The following entries cover 8 crystals of space group P6/mmm. Their volume per atom and density are calculated values, obtained with LDA in the unnamed code. Mean atomic masses are derived from the formulae, not from the calculations.

| crystal | mean atomic mass (u) | volume per atom (Å³) | density (g/cm³) |
|---|---|---|---|
| AgB2 | 43.2 | 10.02 | 7.16 |
| Os | 190.2 | 14.07 | 22.45 |
| Ir | 192.2 | 14.27 | 22.37 |
| Mo | 96.0 | 15.90 | 10.02 |
| Ag2Br | 98.5 | 19.74 | 8.29 |
| Sc | 45.0 | 22.36 | 3.34 |
| LaGa2 | 92.8 | 22.40 | 6.88 |
| Ca | 40.1 | 38.45 | 1.73 |

The density is highest for Os and lowest for Ca, the two values being 22.45 g/cm³ and 1.73 g/cm³. There is a general tendency for the density to be higher in crystals with a higher mean atomic mass. Compared with Os, Ir has the higher mean atomic mass (192.2 u against 190.2 u) and yet the lower density (22.37 g/cm³ against 22.45 g/cm³). For any crystal, density follows from dividing the mean atomic mass by the volume per atom. When these are given in u and Å³ respectively, a factor of 1.6605 converts the result to g/cm³. Calculations with LDA generally underestimate volumes by a small margin, so the densities are slightly overestimated.